For 6 crystals of space group P3m1, the formation energy and net spin moment per atom were calculated with VASP at the PBE level. The results are given in the table. Unlike the other quantities, the mean atomic mass follows from the composition alone and was not obtained from the calculations.

```
crystal      formation energy (eV/atom)  net moment per atom (μB)  mean atomic mass (u)
CoIrRu2                            0.03                     0.403                 113.3
Ta3Cr8Al                          −0.10                     0.000                  82.1
TiPd6Si3Ge3                       −0.34                     0.072                  76.0
Ti2TaCo8Mo                        −0.20                     0.400                  70.3
Co6Ni5Cu                           0.00                     1.048                  59.2
FeCo6Ni5                          −0.01                     1.285                  58.6
```

A larger net spin moment per atom is, in most cases, accompanied by a lower mean atomic mass. A departure from this tendency is seen for CoIrRu2 and TiPd6Si3Ge3. Although the net spin moment per atom of CoIrRu2 (0.403 μB) is larger than that of TiPd6Si3Ge3 (0.072 μB), its mean atomic mass is higher, at 113.3 u against 76.0 u. The net spin moment per atom ranges from 0.000 μB for Ta3Cr8Al to 1.285 μB for FeCo6Ni5.